### Density and volume per atom of crystals that contain scandium

Below are the density and volume per atom of 9 crystals that contain scandium. They were calculated with PBE. The program was VASP.

| crystal | structure | density (g/cm³) | volume per atom (Å³) |
|---|---|---|---|
| CeSc2PbO6 | R32 | 6.5 | 13.6 |
| Sc2AlGa3N6 | P2/m | 5.6 | 10.2 |
| Sc2GeTe4 | Cmme | 5.4 | 29.4 |
| Ca2ScBiO6 | P4/mmm | 5.0 | 14.2 |
| Y2ScAl3N6 | C2/m | 4.8 | 11.1 |
| YSc6N7 | R-3m | 4.5 | 12.0 |
| Y2Sc3GaN6 | R3 | 4.4 | 14.6 |
| ScAl3N4 | P-43m | 3.3 | 11.6 |
| ScPO4 | I-4 | 1.8 | 22.1 |

Among these crystals, the volume per atom is largest for Sc2GeTe4 (29.4 Å³). It is smallest for Sc2AlGa3N6 (10.2 Å³). In this table, the density and the volume per atom show no clear relation.

Density equals the mean atomic mass in u divided by the volume per atom in Å³. This ratio times 1.6605 is the density in g/cm³. The mean volume per atom is 11.9 Å³ for the 5 crystals that contain nitrogen. It is 19.8 Å³ for all other crystals. These results say nothing about whether each crystal can be made. Some are known only from calculations.